**Density of states near the Fermi level and Fermi velocity of crystals that contain selenium**

Below are the density of states near the Fermi level and Fermi velocity of 6 crystals that contain selenium. The values are results of rVV10 calculations carried out with Quantum ESPRESSO. The calculations used crystal structures relaxed with PBE+D3(BJ). The column of mean atomic mass is derived from the formula of each crystal rather than calculated.

```
crystal	DOS within 0.2 eV of the Fermi level (states/eV per atom)	mean Fermi velocity (×10⁵ m/s)	mean atomic mass (u)
NbSe2 (R-3m)	0.598	4.693	83.62
SnTeSe (P3m1)	0.470	5.933	108.43
TiTeSe (P3m1)	0.414	3.825	84.81
GaSe (rock salt)	0.408	9.941	74.35
SnSeS (R3m)	0.334	5.659	76.58
HfTeSe (P3m1)	0.213	4.151	128.35
```

The values show no clear connection between density of states near the Fermi level and mean atomic mass. The density of states near the Fermi level ranges from 0.213 states/eV per atom for HfTeSe to 0.598 states/eV per atom for NbSe2.